For 6 crystals of space group P6/mmm, the net spin moment per atom and degree of spin polarisation near the Fermi level were calculated with LDA, using SIESTA, and are summarised in the table. Relaxation of the structures had been carried out beforehand with PBEsol. The mean atomic mass follows directly from the formula of each crystal and is not a calculated result.

```
crystal  mean atomic mass (u)  net moment per atom (μB)  degree of spin polarisation (%)
FePb                   131.52                     1.115                               32
FeB2                    25.82                     0.190                               41
CrB2                    24.54                     0.185                               53
ScCo5                   56.60                     1.069                               60
FeGe                    64.24                     0.607                               61
YCo5                    63.93                     1.080                               65
```

Within this set, the degree of spin polarisation near the Fermi level cannot be inferred from the net spin moment per atom, as no clear relation between them is seen. The highest degree of spin polarisation near the Fermi level in the table is found for YCo5 (65 %), the lowest for FePb (32 %).